**Results for crystals of space group P-3m1 that contain nitrogen: lattice parameter a and degree of spin polarisation near the Fermi level**

The table lists lattice parameter a and degree of spin polarisation near the Fermi level for 16 crystals of space group P-3m1 that contain nitrogen. I calculated every value with PBEsol, running VASP.

```
crystal   a (Å)  degree of spin polarisation (%)
ZrVN2      2.94                             6.17
MnAg2N2    2.88                            34.83
V2CN       2.78                             8.01
Cr4Sn2CN   3.04                            16.11
MnCu2N2    2.86                            36.80
Cr2MoN3    2.90                            51.78
Ti4Fe2CN   2.92                             8.06
VFe2N3     2.85                            47.03
Ti2CrN3    2.97                            14.10
ZrCrN2     3.01                            46.71
VCo2N3     2.88                            23.69
Ti2CrCN2   2.99                            18.88
Ti4Cr2CN   2.92                             7.68
Mn4Sn2CN   3.03                            53.78
Fe2N3      2.74                            38.10
HfCrN2     3.01                            27.18
```

No clear link shows up between the degree of spin polarisation near the Fermi level and the lattice parameter a in this set. In terms of degree of spin polarisation near the Fermi level, the range runs from 6.17 % for ZrVN2 up to 53.78 % for Mn4Sn2CN.